This table covers 11 point defects in crystals that contain tantalum. The density of states near the Fermi level and outward shift of the neighbours shown for each were computed with r2SCAN, and the runs were done in VASP.

| crystal | crystal structure | defect | DOS within 0.4 eV of the Fermi level (states/eV per atom) | mean outward shift of neighbours (Å) |
|---|---|---|---|---|
| Ta5Ge3 | I4/mcm | Ta vacancy (4-fold site), cell of 31 atoms | 0.346 | -0.250 |
| Ta2Cu3Ag | P3m1 | Cu-on-Ag antisite, cell of 24 atoms | 0.542 | -0.035 |
| TiTaAl4 | Amm2 | Ta vacancy, cell of 35 atoms | 0.389 | -0.032 |
| HfTaNb2N4 | P3m1 | Ta-on-Hf antisite, cell of 32 atoms | 0.248 | -0.018 |
| HfTa2Si6 | C222 | Si vacancy (10-fold site), cell of 35 atoms | 0.292 | -0.014 |
| Cs2TaBr6 | Fm-3m | Cs vacancy, cell of 35 atoms | 0.809 | 0.012 |
| TaWO4 | Cmmm | W-on-Ta antisite, cell of 24 atoms | 0.302 | 0.017 |
| Ta3NbC4 | I4/mmm | C vacancy (next to 1 Nb and 5 Ta), cell of 31 atoms | 0.308 | 0.035 |
| ZrTaNb2N4 | P-6m2 | Zr vacancy, cell of 31 atoms | 0.261 | 0.037 |
| TiTa3C4 | Cmmm | Ti vacancy, cell of 31 atoms | 0.243 | 0.066 |
| ScTaC2 | Pmmn | C vacancy (next to 4 Sc and 2 Ta), cell of 31 atoms | 0.187 | 0.077 |

The outward shift of the neighbours is largest for the C vacancy in ScTaC2, with 0.077 Å, and smallest for the Ta vacancy in Ta5Ge3, with -0.250 Å. As a rule, the density of states near the Fermi level is lower where the outward shift of the neighbours is larger, with some exceptions. Compare the C vacancy in Ta3NbC4 and the Ta-on-Hf antisite in HfTaNb2N4. The outward shift of the neighbours is larger for the C vacancy in Ta3NbC4 (0.035 Å against -0.018 Å), but the density of states near the Fermi level of the C vacancy in Ta3NbC4 is higher (0.308 states/eV per atom against 0.248 states/eV per atom), contrary to the trend. Taking only the 3 crystals that contain carbon, the mean outward shift of the neighbours is 0.059 Å. The remaining crystals average -0.035 Å.